Calculated maximum zone-centre phonon frequency without LO shift and formation energy of crystals of space group I-4m2 that contain selenium

Below are maximum zone-centre phonon frequency without LO shift and formation energy for 16 crystals of space group I-4m2 that contain selenium. These are calculated values, obtained with PET-MAD-S 1.6 in UPET.

| crystal | max. phonon at Γ, no LO shift (cm⁻¹) | formation energy (eV/atom) |
|---|---|---|
| MgScSe2I | 287.8 | −1.4323 |
| Sc2SnSe4 | 257.9 | −1.4002 |
| Zn3Be2SeS4 | 596.7 | −1.0380 |
| Zn3Cd2SeS4 | 313.6 | −0.9058 |
| Zn5TeSe2S2 | 302.1 | −0.8491 |
| Cd5TeSe4 | 190.2 | −0.7190 |
| Zn3Hg2SeS4 | 305.9 | −0.6810 |
| MgCu2SeS2 | 349.1 | −0.6551 |
| MgPb4Te3Se2 | 254.3 | −0.5067 |
| MgHg4Se5 | 284.7 | −0.4950 |
| In4Te2SeS | 168.1 | −0.4654 |
| MgHg4Te3Se2 | 267.7 | −0.4563 |
| Hg3Pb2Se5 | 162.7 | −0.3195 |
| Hg3Te2Se | 142.7 | −0.2199 |
| GeBiSbSe4 | 144.1 | −0.1732 |
| GeSb2Te2Se2 | 134.7 | −0.0346 |

Crystals with a higher formation energy mostly have a lower maximum zone-centre phonon frequency without LO shift. MgCu2SeS2 and Sc2SnSe4 go against this tendency. MgCu2SeS2 has the higher formation energy of the two (−0.6551 eV/atom against −1.4002 eV/atom). Yet its maximum zone-centre phonon frequency without LO shift is higher: 349.1 cm⁻¹ against 257.9 cm⁻¹. Calculations of this kind do not show whether all of these crystals can be made. Some exist only on paper.